For 10 crystals that contain gold we ran PBEsol calculations in FLEUR. The table shows the resulting densities of states near the Fermi level. We did not relax the structures with the same method. They had already been relaxed with PBE. We list the mean atomic mass for reference. It is obtained from the formula alone.

```
crystal,mean atomic mass (u),DOS within 0.2 eV of the Fermi level (states/eV per atom)
Ag2AuSn (Pm),133,0.3
MgAuP (P-62m),84,0.2
Au2Bi (cubic Laves),201,0.2
Y2MgAu2Sn (P3m1),119,0.8
TaAu7 (Im-3m),195,1.4
MgAu (CsCl type),111,0.3
CuAu2Sn (P3m1),144,0.4
VAu2CS (P-6m2),98,0.8
AgAuSn2 (P-3m1),136,0.4
Fe2Co2Au3 (I4mm),117,1.0
```

We do not see any clear link between density of states near the Fermi level and mean atomic mass for these crystals.